### Computed ionisation energy, electron affinity and minimum direct gap for films that contain oxygen

Listed below are the ionisation energy, electron affinity and minimum direct gap of 7 films that contain oxygen. All values were calculated with optB88-vdW in CP2K 2026.2. Structural relaxation was carried out beforehand with r2SCAN.

| crystal | crystal structure | film | ionisation energy (eV) | electron affinity (eV) | minimum direct gap (eV) |
|---|---|---|---|---|---|
| Cs2O(11-20) | R-3m | 6.2 Å | 2.642 | 1.926 | 0.7 |
| GaCuO2(11-20) | R-3m | 7.4 Å | 4.896 | 4.372 | 0.5 |
| HfTiO4(100) | I-4m2 | 7.8 Å | 7.102 | 4.137 | 3.3 |
| NaSbO3(11-20) | R-3 | 8.0 Å | 7.160 | 5.225 | 1.9 |
| SrBi2O6(11-20) | P-31m | 11.2 Å | 7.232 | 6.431 | 0.8 |
| HfO2(001) | Pbca | 5.1 Å | 7.687 | 4.425 | 3.3 |
| NaReO4(001) | I4_1/a | 5.8 Å | 8.320 | 4.561 | 3.8 |

In the table, the largest minimum direct gap belongs to NaReO4(001) (3.8 eV) and the smallest minimum direct gap to GaCuO2(11-20) (0.5 eV). In general, the minimum direct gap is larger for crystals whose ionisation energy is higher.

One exception is SrBi2O6(11-20), whose ionisation energy (7.232 eV) is higher than that of HfTiO4(100) (7.102 eV) while its minimum direct gap (0.8 eV) is smaller than that of HfTiO4(100) (3.3 eV). Nearly equal ionisation energy does not imply similar minimum direct gap: HfTiO4(100) and SrBi2O6(11-20) have 7.102 eV and 7.232 eV, but 3.3 eV and 0.8 eV.